Calculated with PBE in VASP 6.6.1: density and maximum zone-centre phonon frequency without LO shift of 10 crystals of space group P6_3/mmc.

| crystal | density (g/cm³) | max. phonon at Γ, no LO shift (cm⁻¹) |
|---|---|---|
| YCuO2 | 4.90 | 701.0 |
| Nb2SnC | 8.20 | 625.9 |
| MgO | 2.95 | 529.4 |
| LiCuS | 3.75 | 352.8 |
| Hf2S | 11.06 | 311.7 |
| InCuSe2 | 5.06 | 308.0 |
| CsCaBr3 | 3.42 | 265.7 |
| CaS | 2.11 | 253.4 |
| NaAuTe | 6.94 | 127.1 |
| CsHgSb | 5.94 | 109.8 |

11.06 g/cm³ for Hf2S is the highest density listed. The lowest is 2.11 g/cm³, for CaS. Across these crystals, density does not follow maximum zone-centre phonon frequency without LO shift in any clear way. With maximum zone-centre phonon frequency without LO shift values of 311.7 cm⁻¹ and 308.0 cm⁻¹, Hf2S and InCuSe2 are almost alike. In density they are not: 11.06 g/cm³ against 5.06 g/cm³.